## Minimum optical phonon frequency, lattice parameter a, maximum zone-centre phonon frequency without LO shift and bulk modulus of crystals of space group P-3m1 that contain nitrogen, computed values

The minimum optical phonon frequency, lattice parameter a, maximum zone-centre phonon frequency without LO shift and bulk modulus of the 12 crystals of space group P-3m1 that contain nitrogen in the following table are calculated values, obtained with r2SCAN as implemented in the unnamed plane-wave code.

| crystal | min. optical phonon at Γ (cm⁻¹) | a (Å) | max. phonon at Γ, no LO shift (cm⁻¹) | bulk modulus (GPa) |
|---|---|---|---|---|
| TaMo2C2N | 70.3 | 3.069 | 681 | 335 |
| TiNbN2 | 127.2 | 2.954 | 687 | 311 |
| Hf2NbCN2 | 115.2 | 3.207 | 648 | 281 |
| HfNb2CN2 | 104.2 | 3.179 | 655 | 278 |
| Hf2TiCN2 | 116.3 | 3.176 | 639 | 266 |
| ZrHf2CN2 | 117.0 | 3.243 | 619 | 264 |
| HfTi2CN2 | 126.4 | 3.115 | 619 | 254 |
| Zr2HfCN2 | 108.6 | 3.264 | 596 | 248 |
| Nb4Si2CN | 115.0 | 3.238 | 589 | 218 |
| Sc5GaN6 | 91.9 | 3.159 | 681 | 216 |
| Nb4Al2CN | 85.7 | 3.042 | 652 | 197 |
| InBi2N3 | −152.2 | 3.518 | 444 | 148 |

In general, a higher maximum zone-centre phonon frequency without LO shift goes along with a smaller lattice parameter a in this set. The tendency does not hold for every pair. HfNb2CN2 has the higher maximum zone-centre phonon frequency without LO shift (655 cm⁻¹ against 619 cm⁻¹ for HfTi2CN2), yet its lattice parameter a of 3.179 Å is larger than that of HfTi2CN2, at 3.115 Å. Among the entries, InBi2N3 has the largest lattice parameter a at 3.518 Å, while TiNbN2 has the smallest, at 2.954 Å. The 3 crystals that contain titanium have a mean lattice parameter a of 3.082 Å, while the remaining ones average 3.213 Å. In the phonon table, negative frequencies stand for imaginary modes, and their presence means that the structure is not stable in the form given here. Calculations of this kind do not show whether all of these crystals can actually be made, and some of them exist only on paper.